Calculated formation energies for crystals of three elements

Calculated formation energies of 16 crystals of three elements (PBEsol, GPAW). The mean atomic mass column comes from the formula alone.

| crystal | structure | formation energy (eV/atom) | mean atomic mass (u) |
|---|---|---|---|
| Al8AsP7 | P3m1 | -0.555 | 31.7 |
| SnPb2Se3 | Cmmm | -0.492 | 128.3 |
| HfGeO4 | P-6m2 | -2.376 | 52.5 |
| GaInAs2 | P4/mmm | 0.108 | 83.6 |
| Zr3Hf3O2 | P321 | -1.458 | 105.1 |
| LiGa2Ag | Heusler | -0.198 | 63.6 |
| TaV2N3 | P-3m1 | -1.080 | 54.1 |
| Y2BiSb | R-3m | -1.096 | 127.1 |
| ZrSnTe4 | I-4 | -0.216 | 120.1 |
| SrZn2N2 | P2/m | -0.133 | 49.3 |
| ZnSnSb2 | R3m | 0.002 | 106.9 |
| Co2NiSi6 | C2/m | -0.559 | 38.3 |
| K3SbTe4 | I-43m | -0.619 | 93.7 |
| GePb3C2 | I-4m2 | 1.163 | 119.7 |
| Al2B3N5 | C2 | -1.144 | 15.6 |
| Si5Sn2C3 | Cm | 0.281 | 41.4 |

Across the table, formation energy and mean atomic mass vary without a clear relation. For TaV2N3 the formation energy is -1.080 eV/atom and the mean atomic mass 54.1 u, for Y2BiSb they are -1.096 eV/atom and 127.1 u. Similar formation energy, clearly different mean atomic mass.